**Results for crystals of space group P-6m2 that contain carbon: formation energy, Debye temperature and elastic constant C12**

Each of the 7 crystals of space group P-6m2 that contain carbon in the table has its formation energy, Debye temperature and elastic constant C12 listed, as calculated with PBEsol in VASP.

<table>
<tr><th>crystal</th><th>formation energy (eV/atom)</th><th>elastic Debye temperature (K)</th><th>C12 (GPa)</th></tr>
<tr><td>CsCdCO3F</td><td>−1.7260</td><td>264</td><td>47.6</td></tr>
<tr><td>NbAlWC</td><td>−0.3268</td><td>509</td><td>90.3</td></tr>
<tr><td>NbMo2CN2</td><td>−0.7681</td><td>800</td><td>190.1</td></tr>
<tr><td>CrMoCN</td><td>−0.3776</td><td>897</td><td>191.7</td></tr>
<tr><td>Ta2W3CN4</td><td>−0.5597</td><td>517</td><td>212.6</td></tr>
<tr><td>V2W3C5</td><td>−0.2013</td><td>658</td><td>227.6</td></tr>
<tr><td>TaW2C3</td><td>−0.2432</td><td>599</td><td>236.2</td></tr>
</table>

The formation energy ranges from −1.7260 eV/atom for CsCdCO3F up to −0.2013 eV/atom for V2W3C5. There is a tendency for the elastic constant C12 to be higher in crystals whose formation energy is higher. The tendency does not hold for NbAlWC and Ta2W3CN4. The formation energy of NbAlWC is higher, at −0.3268 eV/atom against −0.5597 eV/atom, but its elastic constant C12 is lower: 90.3 GPa against 212.6 GPa. A mean formation energy of −0.3327 eV/atom holds for the 4 crystals that contain tungsten, compared with −0.9572 eV/atom for the others.